**Comparison of crystals that contain lanthanum by volume per atom and density**

We calculate volume per atom and density for 15 crystals that contain lanthanum with SevenNet-l3i5, using SevenNet, and list them below. These calculations do not show whether all of these crystals can be made. Some exist only on paper.

```json
[
  {"crystal": "LaNi4Pt", "structure": "Cmmm", "volume per atom (Å³)": 15.120, "density (g/cm³)": 10.4},
  {"crystal": "LaCu2Ge2", "structure": "I4/mmm", "volume per atom (Å³)": 18.381, "density (g/cm³)": 7.4},
  {"crystal": "LaPd2Si2", "structure": "I4/mmm", "volume per atom (Å³)": 18.525, "density (g/cm³)": 7.3},
  {"crystal": "La3LuO6", "structure": "Pm", "volume per atom (Å³)": 16.151, "density (g/cm³)": 7.1},
  {"crystal": "LaNiBN", "structure": "P4/nmm", "volume per atom (Å³)": 13.068, "density (g/cm³)": 7.1},
  {"crystal": "KLaRu2O6", "structure": "Imm2", "volume per atom (Å³)": 12.549, "density (g/cm³)": 6.3},
  {"crystal": "LaAl2BiO6", "structure": "P-3m1", "volume per atom (Å³)": 13.460, "density (g/cm³)": 6.1},
  {"crystal": "La3AlO6", "structure": "P3m1", "volume per atom (Å³)": 14.944, "density (g/cm³)": 6.0},
  {"crystal": "LaNbO4", "structure": "P2/c", "volume per atom (Å³)": 14.101, "density (g/cm³)": 5.8},
  {"crystal": "La3Si2", "structure": "P4/mbm", "volume per atom (Å³)": 27.964, "density (g/cm³)": 5.6},
  {"crystal": "Sr2LaTaO6", "structure": "Pmm2", "volume per atom (Å³)": 17.858, "density (g/cm³)": 5.5},
  {"crystal": "LaYSc2O6", "structure": "P4/mmm", "volume per atom (Å³)": 13.264, "density (g/cm³)": 5.2},
  {"crystal": "La2YScO6", "structure": "Pm", "volume per atom (Å³)": 17.016, "density (g/cm³)": 5.0},
  {"crystal": "LaYSi2O7", "structure": "C2", "volume per atom (Å³)": 14.109, "density (g/cm³)": 4.2},
  {"crystal": "LaCuS2", "structure": "R-3m", "volume per atom (Å³)": 29.611, "density (g/cm³)": 3.7}
]
```

The density and the volume per atom show no clear relation here. Density is mean atomic mass over volume per atom. The factor 1.6605 converts u per Å³ into g/cm³. The 9 crystals that contain oxygen have a mean volume per atom of 14.828 Å³, the rest 20.445 Å³.